## Crystals of space group P2_1/m: minimum direct gap and density

The table holds calculated minimum direct gap and density. It covers 20 crystals of space group P2_1/m. The method is r2SCAN, and the program is VASP. The mean atomic mass follows directly from the formula of each crystal.

\begin{tabular}{lrrr}
\hline
crystal & minimum direct gap (eV) & density (g/cm³) & mean atomic mass (u) \\
\hline
KClO3 & 6.0 & 2.413 & 24.51 \\
K2HBrO & 4.3 & 2.542 & 35.02 \\
KBrO3 & 4.8 & 3.043 & 33.40 \\
Si3Ge & 0.5 & 3.146 & 39.22 \\
BaCSNCl & 4.6 & 3.267 & 46.17 \\
KIO3 & 3.6 & 3.685 & 42.80 \\
NaMoO3F & 3.6 & 3.845 & 30.99 \\
SnSO3 & 3.3 & 4.190 & 39.75 \\
Si2SnN4 & 2.8 & 4.457 & 32.99 \\
MgMnO2 & 2.4 & 4.598 & 27.81 \\
SiGe3 & 0.3 & 4.630 & 61.49 \\
YSc2N3 & 0.4 & 4.872 & 36.81 \\
Y2O3 & 3.3 & 5.471 & 45.16 \\
HfSi2N4 & 2.8 & 5.647 & 41.53 \\
Si2PbN4 & 1.3 & 5.859 & 45.63 \\
In6Se7 & 0.2 & 6.006 & 95.52 \\
YInN2 & 1.2 & 7.012 & 57.94 \\
LuAlO3 & 4.3 & 7.505 & 49.99 \\
HfSnO4 & 3.6 & 8.647 & 60.20 \\
LuTa3O9 & 4.0 & 9.013 & 66.29 \\
\hline
\end{tabular}

Crystals with a higher density mostly have a higher mean atomic mass as well. Compare YSc2N3 with BaCSNCl. The density of YSc2N3, 4.872 g/cm³, is higher than the 3.267 g/cm³ of BaCSNCl. The mean atomic mass of YSc2N3, 36.81 u, is lower than the 46.17 u of BaCSNCl. This goes against the tendency. The larger volume per atom of BaCSNCl accounts for its lower density. That volume is 23.5 Å³. The value for YSc2N3 is 12.5 Å³. This more than offsets the heavier atoms of BaCSNCl. The tendency also fails for MgMnO2 and Si3Ge. MgMnO2 has the higher density of the two, with 4.598 g/cm³ compared to 3.146 g/cm³. Its mean atomic mass of 27.81 u is nevertheless lower than the 39.22 u of Si3Ge. Compared with MgMnO2, the crystal Si3Ge has heavier atoms and a lower density. More room per atom explains this. The volumes per atom are 20.7 Å³ for Si3Ge and 10.0 Å³ for MgMnO2. MgMnO2 and SiGe3 have nearly the same density, 4.598 g/cm³ and 4.630 g/cm³. Their mean atomic masses differ clearly, at 27.81 u and 61.49 u.